The table below lists the density, volume per atom and shear modulus of 6 elemental crystals, as calculated with PBE+D3(BJ) in Quantum ESPRESSO.

```
crystal,structure,density (g/cm³),volume per atom (Å³),shear modulus (GPa)
Au,fcc,18.995,17.22,25
Se,P3_221,5.377,24.39,19
Se,P3_121,5.376,24.39,19
Te,C2/m,6.821,31.06,10
S,P3_221,2.274,23.41,9
S,P3_121,2.238,23.79,9
```

In general, the density is higher where the shear modulus is higher. A counterexample is Se (P3_121), whose shear modulus (19 GPa) is higher than that of Te (10 GPa) but whose density (5.376 g/cm³) is lower than the value for Te (6.821 g/cm³).